The following table gathers 12 point defects in crystals that contain silicon, together with their distance to the site's neighbours, substitution energy and change in volume per atom as calculated at the LDA level in CP2K.

\begin{tabular}{lrrrrr}
\hline
crystal & crystal structure & defect & mean distance to neighbours (Å) & substitution energy (eV) & change in volume (\%) \\
\hline
Si3Ge3N8 & Pm & S-doped, cell of 28 atoms & 2.171 & 4.13 & 4.515 \\
ZnCu2SiTe4 & I-42m & S-doped, cell of 32 atoms & 2.285 & -0.76 & -2.405 \\
Si5Ge2 & Imm2 & P-doped, cell of 28 atoms & 2.321 & 0.13 & -1.287 \\
Si3Ge & P2/m & Al-doped, cell of 32 atoms & 2.407 & 0.76 & 0.787 \\
SiGe3Sn2 & P3m1 & Ga-doped, cell of 24 atoms & 2.407 & -0.13 & -1.945 \\
SiGe3 & P-6m2 & As-doped, cell of 32 atoms & 2.452 & 0.37 & 0.355 \\
Si5Ge3 & P3m1 & Sb-doped, cell of 32 atoms & 2.566 & 0.88 & 1.813 \\
SiGe2Pb & P-4m2 & As-doped, cell of 32 atoms & 2.575 & 0.30 & 0.464 \\
SiGe2 & I-4m2 & Sb-doped, cell of 30 atoms & 2.599 & 0.97 & 1.527 \\
Si2Ge3Sn5 & R3m & Sb-doped, cell of 30 atoms & 2.768 & 0.38 & 0.513 \\
CaSi2 & R-3m & Y-doped, cell of 36 atoms & 3.002 & -0.31 & -0.752 \\
SiBi4Te7 & P-3m1 & Sn-doped, cell of 48 atoms & 3.103 & 0.03 & -0.724 \\
\hline
\end{tabular}

The substitution energy is highest for S-doped Si3Ge3N8, at 4.13 eV, and lowest for S-doped ZnCu2SiTe4, at -0.76 eV. There is a general tendency in the table for the change in volume per atom to increase as the substitution energy increases. Not every pair follows the trend. Compare P-doped Si5Ge2 and Y-doped CaSi2: the substitution energy is 0.13 eV for P-doped Si5Ge2 and -0.31 eV for Y-doped CaSi2, while the change in volume per atom is -1.287 % and -0.752 %, so here the change in volume per atom is smaller for the crystal whose substitution energy is higher. If we split the table into the 9 crystals that contain germanium and the remaining ones, the mean substitution energy is 0.87 eV for the first group and -0.35 eV for the second.